Below, 9 single layers are listed together with their ionisation energy, energy above the bulk and mean nearest-neighbour distance, which were obtained from rVV10 calculations in the unnamed code.

```
crystal	ionisation energy (eV)	energy above the bulk (J/m²)	mean nearest-neighbour distance (Å)
SnTe	4.356	0.48	2.96
HfIn2Se3	4.276	0.52	2.79
SnSe	4.534	0.52	2.76
SnS	4.777	0.55	2.62
SbSe2	5.246	0.46	2.55
GeS	5.125	0.52	2.44
MnPS3	5.425	0.33	2.17
SnO	5.554	0.38	2.16
PdPtTe4O10	4.283	0.86	1.94
```

The lowest ionisation energy was calculated for HfIn2Se3 and the highest for SnO, with values of 4.276 eV and 5.554 eV respectively. Crystals with a higher energy above the bulk tend to have a lower ionisation energy. An exception is found in SnS and SnTe: the energy above the bulk of SnS is higher (0.55 J/m² against 0.48 J/m²), yet its ionisation energy is higher (4.777 eV against 4.356 eV).